For 12 point defects in crystals that contain sulfur, the distance to the site's neighbours, maximum gap near the Fermi level and change in volume per atom given here come from PBE calculations run in GPAW 26.7.0.

```
crystal    crystal structure                                           defect  mean distance to neighbours (Å)  max. gap near the Fermi level (eV)  change in volume (%)
Mg3B2S6                 Pnnm                                         16.7% Sb                             2.74                                1.27                  2.60
AlInCu2S4                I-4                       Pb-doped, cell of 32 atoms                             2.79                                0.62                  5.47
Ba3SrS4                Pm-3m                       Mg-doped, cell of 32 atoms                             3.13                                2.32                  0.46
ZnS                 wurtzite                        P-doped, cell of 36 atoms                             2.32                                1.89                  0.12
BaPt2S3             P4_12_12                        Y-doped, cell of 24 atoms                             3.37                                1.01                 -0.07
Zn4Te2SeS               Amm2                                         6.25% Cu                             2.50                                0.64                 -0.84
ZnCd2S3                 P3m1                       Mn-doped, cell of 24 atoms                             2.45                                0.95                  0.50
Al4Te2SeS                 Pm  25% Sn, +0.5% biaxial strain in the (100) plane                             2.78                                0.26                 10.10
MnGa2S4                  I-4                                           25% Zn                             2.35                                0.63                 -2.09
Cd3SeS2                 P3m1                       Mn-doped, cell of 36 atoms                             2.52                                0.25                 -0.93
Cd2HgS3                 P3m1                       Cu-doped, cell of 24 atoms                             2.34                                0.34                 -3.44
CaCdSeS                 Pmm2                                         12.5% Ga                             2.52                                1.52                 -0.40
```

The maximum gaps near the Fermi level span 0.25 eV (Mn-doped Cd3SeS2) to 2.32 eV (Mg-doped Ba3SrS4). Knowing the maximum gap near the Fermi level of a crystal here says little about its change in volume per atom. Pb-doped AlInCu2S4 and MnGa2S4 with 25% Zn nearly match in maximum gap near the Fermi level, at 0.62 eV and 0.63 eV, while their changes in volume per atom of 5.47 % and -2.09 % are well apart.